**Table of band gap and electron affinity for films that contain magnesium**

Below are the band gap and electron affinity of 7 films that contain magnesium. They were calculated, not measured. The method was PBEsol+D3, and the program was SIESTA 5.4.2. The calculations used structures relaxed earlier with PBE.

```
crystal            crystal structure    film  band gap (eV)  electron affinity (eV)
Mg2SnO4(100)                    Pbam   7.8 Å           1.67                    4.79
Mg2ZnCdO4(11-20)                P3m1   6.7 Å           1.63                    3.88
MgCd4Se5(11-20)                  R3m   4.4 Å           2.29                    3.59
MgZnO2(11-20)                    R3m   8.2 Å           1.91                    3.56
MgCd2SeS2(11-20)                P3m1   4.2 Å           2.64                    3.49
MgZn3Se2S2(11-20)               P3m1  10.0 Å           2.38                    3.44
MgZn4SeS4(11-20)                 R3m   5.9 Å           2.91                    3.13
```

Sorted by band gap, the table starts with Mg2ZnCdO4(11-20) at 1.63 eV. It ends with MgZn4SeS4(11-20) at 2.91 eV. The electron affinity and the band gap tend to move in opposite directions. This holds for most entries.

Mg2SnO4(100) does not fit this pattern when set beside Mg2ZnCdO4(11-20). Its electron affinity is larger, 4.79 eV against 3.88 eV. Its band gap is larger, 1.67 eV against 1.63 eV. Split the table into the 4 crystals that contain selenium and the others. The mean band gap is 2.56 eV in the first group. It is 1.74 eV in the second.